**Bulk modulus, Young's modulus, effective hole mass and formation energy for a set of crystals of space group Cmm2**

This table contains 8 crystals of space group Cmm2 and their bulk modulus, Young's modulus, effective hole mass and formation energy, each calculated with PBE in the unnamed plane-wave code.

| crystal | bulk modulus (GPa) | Young's modulus (GPa) | hole mass (mₑ) | formation energy (eV/atom) |
|---|---|---|---|---|
| HfSiGeSnO8 | 212.45 | 289.2 | 1.636 | -2.19 |
| SiGeSn2O8 | 194.03 | 277.6 | 1.568 | -1.77 |
| Y2Sc3In3N8 | 167.54 | 259.5 | 0.492 | -0.96 |
| Y2Al3In3N8 | 136.20 | 123.2 | 1.516 | -0.72 |
| ZrTi2Pb3O9 | 58.89 | 81.6 | 0.592 | -2.36 |
| Zn3CdTe2Se2 | 46.16 | 54.3 | 0.170 | -0.55 |
| SrZrAg2Se4 | 22.64 | 29.6 | 0.548 | -1.01 |
| BaZrAg2Te4 | 18.34 | 22.6 | 0.573 | -0.75 |

Without exception, ranking the crystals by the bulk modulus gives the same sequence as ranking them by the Young's modulus.